Below you'll find 13 point defects in crystals that contain copper with their change in volume per atom and distance to the site's neighbours. These are calculated values. The method was PET-OMat-S, run in UPET.

| crystal | crystal structure | defect | change in volume (%) | mean distance to neighbours (Å) |
|---|---|---|---|---|
| Co5Cu | Pmn2_1 | 10% Fe | 0.6 | 2.51 |
| Al4CuPt | I422 | Zn-doped, cell of 24 atoms | -0.2 | 3.00 |
| ZnCu | R-3m | Mg-doped, cell of 32 atoms | 1.0 | 2.69 |
| ZnCu2GeSe4 | I-42m | Mn-doped, cell of 32 atoms | 1.6 | 2.50 |
| Cu3Sn | P6_3/mmc | 8.33% Mn | 0.8 | 2.74 |
| Cu2Sb | P4/nmm | Ni-doped, cell of 24 atoms | -0.9 | 2.66 |
| CuAuSnBi | Pmm2 | 25% Pb | 1.3 | 2.99 |
| Cu2O | Pn-3m | 3.12% Be | -1.5 | 1.52 |
| Cu7Ag2Au3 | P-4m2 | 7.14% Mn | 0.9 | 2.78 |
| Zn2NiCu | Pmmm | 25% Co, −2.4% biaxial strain in the (010) plane | -1.2 | 2.58 |
| FeCu2SnS4 | Fmm2 | Pd-doped, cell of 32 atoms | 0.7 | 2.40 |
| GaCuSe2 | I-42d | Sc-doped, cell of 32 atoms | 3.6 | 2.60 |
| Co3Ni4Cu | P3m1 | 6.25% Pd | 1.5 | 2.53 |

The distance to the site's neighbours ranges from 1.52 Å for Cu2O with 3.12% Be to 3.00 Å for Zn-doped Al4CuPt. Knowing the change in volume per atom of a crystal here tells you little about its distance to the site's neighbours.